Table of effective hole mass and minimum direct gap for crystals of space group P6_3mc

The data set covers 8 crystals of space group P6_3mc. For each crystal it gives effective hole mass and minimum direct gap, calculated with PBEsol using VASP 6.6.1.

| crystal | hole mass (mₑ) | minimum direct gap (eV) |
|---|---|---|
| Al2BN3 | 0.79 | 4.528 |
| Al3As2P | 0.32 | 1.784 |
| LiAlPF | 0.28 | 1.660 |
| Zn3CdTe4 | 0.20 | 1.058 |
| MgSn4O5 | 1.64 | 0.786 |
| Zn3HgTe4 | 0.14 | 0.663 |
| CdSe | 0.14 | 0.483 |
| In2BN3 | 0.18 | 0.381 |

The minimum direct gaps mostly follow the effective hole masses. A crystal with a larger effective hole mass usually has a larger minimum direct gap. Compare MgSn4O5 with Al3As2P. The effective hole mass of MgSn4O5, 1.64 mₑ, is larger than the 0.32 mₑ of Al3As2P. The minimum direct gap of MgSn4O5, 0.786 eV, is smaller than the 1.784 eV of Al3As2P. This goes against the tendency.